### Crystals of space group Pmm2: Fermi velocities

What follows is a table of Fermi velocities for 14 crystals of space group Pmm2, computed with LDA in FLEUR MaX-R8.1. The structures were not relaxed with the same method. That step had been done with PBEsol beforehand. The mean atomic mass is fixed by the formula, so it is not something the calculations produced.

```
crystal  mean atomic mass (u)  mean Fermi velocity (×10⁵ m/s)
CoNiSi2                    43                            3.27
NbCrSiC                    46                            2.37
NbMoSiC                    57                            3.97
CoCu2Ag                    73                            2.90
GaSbAsP                    74                            5.50
NbWSiC                     79                            4.08
NbMoAs2                    85                            3.99
CuRu3                      92                            2.98
PtRu3                     125                            3.90
Cd2AgAu                   132                           13.34
CuIrW2                    156                            4.06
PtIrWMo                   167                            5.30
AgAuHg2                   177                           11.20
Au3Sb                     178                            8.39
```

Cd2AgAu has the highest Fermi velocity in the table, at 13.34 ×10⁵ m/s. The lowest Fermi velocity belongs to NbCrSiC, at 2.37 ×10⁵ m/s. As a rough guide, the crystals whose Fermi velocity is higher are mostly also the ones whose mean atomic mass is higher.

An example that does not fit is GaSbAsP, whose Fermi velocity of 5.50 ×10⁵ m/s is higher than the 3.90 ×10⁵ m/s of PtRu3, while its mean atomic mass, at 74 u, is lower than the 125 u of PtRu3. Take NbCrSiC 2.37 ×10⁵ m/s, NbMoSiC 3.97 ×10⁵ m/s, NbWSiC 4.08 ×10⁵ m/s. Only one element is replaced each time, by the next one down the same group, and the Fermi velocity goes up at each step.